The table lists the maximum gap near the Fermi level, distance to the site's neighbours and change in volume per atom of 10 point defects in crystals that contain oxygen, calculated with HSE06 in the unnamed plane-wave code.

<table>
<tr><th>crystal</th><th>crystal structure</th><th>defect</th><th>max. gap near the Fermi level (eV)</th><th>mean distance to neighbours (Å)</th><th>change in volume (%)</th></tr>
<tr><td>LuVO4</td><td>I4_1/a</td><td>12.5% Se</td><td>2.5</td><td>2.270</td><td>16.33</td></tr>
<tr><td>GeO2</td><td>rutile</td><td>25% Pb</td><td>2.5</td><td>2.090</td><td>11.97</td></tr>
<tr><td>MgAl2O4</td><td>Cmcm</td><td>Se-doped, cell of 70 atoms</td><td>4.9</td><td>2.265</td><td>3.36</td></tr>
<tr><td>LaVO4</td><td>P2_1/c</td><td>Ta-doped, cell of 24 atoms</td><td>5.2</td><td>1.856</td><td>1.88</td></tr>
<tr><td>Si2N2O</td><td>Cmc2_1</td><td>W-doped, cell of 60 atoms</td><td>2.7</td><td>1.939</td><td>1.58</td></tr>
<tr><td>SiO2</td><td>rutile</td><td>V-doped, cell of 48 atoms</td><td>3.3</td><td>1.873</td><td>1.49</td></tr>
<tr><td>SrO2</td><td>Cmcm</td><td>6.25% Ba</td><td>4.4</td><td>2.639</td><td>1.31</td></tr>
<tr><td>Al4CO4</td><td>Cmc2_1</td><td>3.12% S</td><td>4.0</td><td>2.209</td><td>1.05</td></tr>
<tr><td>LiNbO3</td><td>R3c</td><td>7.14% Cu</td><td>3.0</td><td>2.392</td><td>0.56</td></tr>
<tr><td>Y2Si2O7</td><td>P2_1/m</td><td>Fe-doped, cell of 44 atoms</td><td>2.6</td><td>1.764</td><td>0.52</td></tr>
</table>

Averaged over the 3 entries that contain silicon, the maximum gap near the Fermi level is 2.9 eV. For the rest it is 3.8 eV. Within this set, maximum gap near the Fermi level and change in volume per atom appear unrelated.